## Band gap, lattice parameter a and density of states near the Fermi level of crystals of space group I4mm that contain oxygen

Here we look at 9 crystals of space group I4mm that contain oxygen. Their band gap, lattice parameter a and density of states near the Fermi level, given in the table, come from calculations with PBE carried out in the unnamed plane-wave code.

```
crystal  band gap (eV)  a (Å)  DOS within 0.2 eV of the Fermi level (states/eV per atom)
SrVZnO4          0.000  3.742                                                       0.50
WMoO5            0.000  5.256                                                       0.41
SrVCdO4          0.000  3.771                                                       0.34
VWO5             0.000  5.116                                                       0.33
SrMgVO4          0.000  3.752                                                       0.33
SrCaVO4          0.000  3.782                                                       0.32
VMoO5            0.000  5.101                                                       0.30
NbMoO5           0.000  5.257                                                       0.29
NbWO5            0.000  5.272                                                       0.28
```

There is a general tendency for the density of states near the Fermi level to be lower in crystals whose lattice parameter a is larger, even if not every pair follows it. A case that runs against it is WMoO5, whose lattice parameter a of 5.256 Å exceeds the 3.782 Å of SrCaVO4, while its density of states near the Fermi level of 0.41 states/eV per atom is higher than the value for SrCaVO4, 0.32 states/eV per atom. A similar lattice parameter a does not guarantee a similar density of states near the Fermi level. For WMoO5 and NbWO5 the lattice parameter a is 5.256 Å and 5.272 Å, but the density of states near the Fermi level is 0.41 states/eV per atom and 0.28 states/eV per atom. If we split the table, the 4 crystals that contain strontium come to a mean lattice parameter a of 3.762 Å, and the remaining ones to 5.200 Å. The lattice parameter a is largest for NbWO5, at 5.272 Å, and smallest for SrVZnO4, at 3.742 Å.

We expect the band gaps from PBE to be somewhat smaller than measured ones, as is usually the case.